## Results for crystals that contain tantalum: transverse speed of sound, bulk modulus and Young's modulus

Here you find 11 crystals that contain tantalum. For each of them, the transverse speed of sound, bulk modulus and Young's modulus were calculated with EAM in LAMMPS, and the table shows the results.

```
crystal          transverse speed of sound (km/s)  bulk modulus (GPa)  Young's modulus (GPa)
TaW2Mo2 (C2/m)                              2.842                 266                  319.3
Ta2W2Mo (Cm)                                2.563                 249                  284.5
Ta3W5 (Pmmm)                                2.520                 261                  304.6
Ta3AlCo8 (C2/m)                             2.364                 207                  173.2
TaAl10Cu (R-3)                              2.318                  83                   63.8
Ta5W3 (P2/m)                                2.318                 229                  250.1
TaAgW2 (Cmm2)                               2.193                 194                  204.0
Ta7W (P2/m)                                 2.106                 205                  201.8
Ta2Ni (I4/mcm)                              1.830                 164                  137.5
TiTaCo (P3m1)                               1.720                 143                   84.9
TaPd8 (I4/mmm)                              1.620                 169                   93.0
```

The highest bulk modulus in the table belongs to TaW2Mo2 and the lowest bulk modulus to TaAl10Cu. If you compare the Young's modulus and the bulk modulus column, you will see that a higher Young's modulus mostly goes with a higher bulk modulus. Not every pair fits. Take TaAgW2 (Young's modulus 204.0 GPa, bulk modulus 194 GPa) and Ta3AlCo8 (Young's modulus 173.2 GPa, bulk modulus 207 GPa): TaAgW2 has the higher Young's modulus, yet its bulk modulus is lower.